Computed formation energy, net spin moment per atom and volume per atom of crystals that contain manganese

This table gives computed formation energy, net spin moment per atom and volume per atom for 14 crystals that contain manganese. The calculations used PBE as implemented in VASP.

```
crystal               formation energy (eV/atom)  net moment per atom (μB)  volume per atom (Å³)
MnZn2Cd3O6 (Cm)                           −1.196                      0.40                 14.74
LuMnGe2 (Cmmm)                            −0.499                      0.29                 16.85
ScZrMn12P7 (Pm)                           −0.731                      0.22                 12.34
MnAl2Ag (P4/mmm)                          −0.181                      0.51                 14.84
La3Mn4Si6 (P-3m1)                         −0.315                      0.64                 19.97
Mn2AlAu (P4/mmm)                          −0.086                      0.00                 15.15
Zr4Mn2In5 (P2/m)                          −0.222                      0.22                 21.05
Ca3Mn2Al7 (R-3m)                          −0.242                      0.00                 19.70
Mn8Ga2Co13C6 (Fm-3m)                       0.051                      1.00                  9.87
BaMnPb2 (I4/mmm)                          −0.063                      0.94                 33.39
ZrMn2 (cubic Laves)                       −0.216                      0.51                 14.40
LaMn4Al8 (I4/mmm)                         −0.313                      0.00                 15.74
Zr3Mn8Zn (Cm)                             −0.128                      0.00                 13.88
ZrMn4In8 (I4/mmm)                          0.130                      0.92                 20.19
```

We find no clear trend between the formation energy and the volume per atom. At 33.39 Å³, BaMnPb2 shows the largest volume per atom of the set. Mn8Ga2Co13C6 shows the smallest, with 9.87 Å³.